## Crystals that contain zinc: shear modulus, transverse speed of sound, elastic constant C44 and formation energy

For 7 crystals that contain zinc, the shear modulus, transverse speed of sound, elastic constant C44 and formation energy were calculated with LDA, using the unnamed code. The results are given in the following table.

| crystal | shear modulus (GPa) | transverse speed of sound (km/s) | C44 (GPa) | formation energy (eV/atom) |
|---|---|---|---|---|
| Zn2Cd2Te3Se (R3m) | 19 | 1.79 | 17.3 | −0.361 |
| ZnTe (zinc blende) | 26 | 2.10 | 35.1 | −0.393 |
| Zn5CdS6 (P3m1) | 32 | 2.67 | 26.4 | −0.847 |
| Zn2Si (antifluorite) | 24 | 2.07 | 31.0 | 0.119 |
| Zn2Ge (antifluorite) | 15 | 1.49 | 20.4 | 0.102 |
| ZnIn2O4 (spinel) | 64 | 3.04 | 74.6 | −1.786 |
| Zn5CdO6 (P3m1) | 35 | 2.38 | 27.4 | −1.571 |

As a tendency, the crystals whose elastic constant C44 is higher also show a higher shear modulus. Against the tendency, ZnTe shows a higher elastic constant C44 than Zn5CdO6 (35.1 GPa against 27.4 GPa) together with a lower shear modulus (26 GPa against 35 GPa).